### Young's modulus, volume per atom and minimum optical phonon frequency for a set of crystals that contain molybdenum

Listed here are the Young's modulus, volume per atom and minimum optical phonon frequency of 14 crystals that contain molybdenum. All values were obtained from PET-OMat-S calculations run in UPET 0.3.1.

```
crystal             Young's modulus (GPa)  volume per atom (Å³)  min. optical phonon at Γ (cm⁻¹)
MoSi2 (I4/mmm)                     387.45                13.564                            268.2
CoMoGe2 (P2_1)                     178.11                14.348                             98.9
Ti3MoN2 (Imm2)                     203.21                12.501                            158.7
Hf2MoC3 (P6_3mc)                   112.77                14.652                             47.9
TiMo2N3 (P6_3/mmc)                 480.50                 9.960                             88.4
MoO3 (ReO3 type)                   284.51                13.879                           -319.0
MoB4 (Immm)                        513.03                 8.559                            391.7
CoMo2 (I4/mcm)                     246.52                13.986                            151.1
TiMoN2 (P312)                      453.64                 9.912                            131.0
TiNb2MoN4 (P3m1)                   488.57                10.519                            121.2
TiTaMo4 (Amm2)                     170.14                16.161                            123.7
PdMoSi2 (P2_1)                     175.51                14.385                            106.4
NiMo (P4/mmm)                      237.26                13.120                            176.2
Ru4Mo3 (R-3m)                      278.53                14.653                             54.8
```

Where a crystal has a higher Young's modulus than another, its volume per atom is in most cases smaller. Exceptions exist, such as MoO3 compared with Ti3MoN2. The Young's modulus of MoO3 (284.51 GPa) is higher than that of Ti3MoN2 (203.21 GPa), but its volume per atom (13.879 Å³) is larger than 12.501 Å³. Likewise, for Ru4Mo3 and CoMoGe2 the Young's modulus is higher for Ru4Mo3 (278.53 GPa against 178.11 GPa), while the volume per atom of Ru4Mo3 is larger (14.653 Å³ against 14.348 Å³). The mean Young's modulus is 406.48 GPa for the 4 crystals that contain nitrogen and 258.38 GPa for all others in the table.

In the table above, imaginary phonon frequencies are listed as negative numbers. Where such a frequency appears, the structure is not stable in the form given.